GPAW 26.7.0 was used to calculate gap between filled and empty levels and maximum atomic spin moment at the HSE06@PBE level for 10 point defects in crystals that contain tin, and the table reports the values obtained. Atomic positions and cell parameters were taken from a preceding r2SCAN relaxation.

| crystal | crystal structure | defect | gap between filled and empty levels (eV) | max. spin moment of an atom (μB) |
|---|---|---|---|---|
| SnS2 | Fd-3m | P-doped, cell of 24 atoms | 0.8 | 0.24 |
| Mg2SiSnN4 | Pc | N vacancy (site 1 of 4), cell of 31 atoms | 0.8 | 0.13 |
| HfSi2Ge2SnN8 | P1 | Ge vacancy (site 1 of 2), cell of 27 atoms | 1.0 | 0.23 |
| SnO2 | – | 7.14% P, sheet | 1.3 | 0.25 |
| Sn2SeS3 | Imm2 | N-doped, cell of 24 atoms | 1.4 | 0.28 |
| Sn3N4 | P31c | C-doped, cell of 28 atoms | 1.4 | 0.25 |
| HfSnO4 | Pmn2_1 | 12.5% N | 2.0 | 0.29 |
| SrSnO3 | Imma | N-doped, cell of 40 atoms | 2.2 | 0.28 |
| Ge3SnO8 | Cmmm | N-doped, cell of 24 atoms | 2.7 | 0.29 |
| Si2GeSnO8 | Pm | 12.5% N | 2.8 | 0.30 |

Crystals with a larger maximum atomic spin moment mostly have a larger gap between filled and empty levels as well. The tendency does not hold for P-doped SnS2 compared with the Ge vacancy in HfSi2Ge2SnN8. Although the maximum atomic spin moment of P-doped SnS2 is larger (0.24 μB against 0.23 μB), its gap between filled and empty levels, 0.8 eV, is smaller than the 1.0 eV of the Ge vacancy in HfSi2Ge2SnN8. For the subset of 5 crystals that contain oxygen, the average gap between filled and empty levels is 2.2 eV. The complementary subset averages 1.1 eV.